**Band gaps across a set of crystals of space group C2/m that contain germanium**

For 13 crystals of space group C2/m that contain germanium, the table gives the band gaps obtained from PBEsol calculations in Quantum ESPRESSO. Mean atomic masses in the table follow directly from the formulas and are not results of the calculations. As is usual for PBEsol, the calculated band gaps tend to be smaller than measured ones.

| crystal | band gap (eV) | mean atomic mass (u) |
|---|---|---|
| Mg2SiGeO6 | 3.6 | 25 |
| Al2Ga2GeO8 | 3.0 | 30 |
| Hf3GeO8 | 2.4 | 61 |
| Zr3GeO8 | 2.2 | 40 |
| ZnGeO3 | 1.6 | 37 |
| Zn2GeSn2O8 | 1.6 | 44 |
| Ti3GeO8 | 1.4 | 29 |
| Si3Ge | 0.4 | 39 |
| SiGe4 | 0.3 | 64 |
| Ba2Ni5Ge4 | 0.0 | 78 |
| Ge2Sn | 0.0 | 88 |
| Mn2ZnNi4Ge | 0.0 | 60 |
| BaSrRh4Ge4 | 0.0 | 93 |

The mean atomic mass and the band gap tend to move in opposite directions: crystals with a higher mean atomic mass mostly show a smaller band gap. With a mean atomic mass of 61 u, Hf3GeO8 exceeds Ti3GeO8 (29 u) in this respect, yet the band gap of Hf3GeO8, 2.4 eV, is larger than that of Ti3GeO8, 1.4 eV. Of the entries, 7 contain oxygen, and their mean band gap is 2.3 eV, compared with 0.1 eV for the remaining crystals.